Results for crystals of space group Pmm2: Fermi velocity, density and formation energy

Listed here are Fermi velocity, density and formation energy for 6 crystals of space group Pmm2. The values were obtained from calculations with PBE in CP2K. Slightly too large volumes, and hence slightly too low densities, are usually given by PBE.

```
crystal  mean Fermi velocity (×10⁵ m/s)  density (g/cm³)  formation energy (eV/atom)
Ta2SiGe                           6.732            11.61                      -0.198
TiVGe2                            3.815             6.52                      -0.267
NbWC2                             3.602            11.29                      -0.192
Li2ScTa                           2.983             5.18                       0.384
ZrTiTaV                           2.924             8.63                       0.144
KTiSO                             1.784             2.50                      -1.669
```

In general, the density is higher where the Fermi velocity is higher. One exception is given by TiVGe2 and NbWC2, with values of Fermi velocity of 3.815 ×10⁵ m/s and 3.602 ×10⁵ m/s and values of density of 6.52 g/cm³ and 11.29 g/cm³. Here the crystal with the higher Fermi velocity, TiVGe2, has the lower density. At the top of the range in density stands Ta2SiGe with 11.61 g/cm³. At the bottom stands KTiSO with 2.50 g/cm³. Among the listed crystals, 3 contain titanium. Their mean density is 5.88 g/cm³, compared with 9.36 g/cm³ for the rest.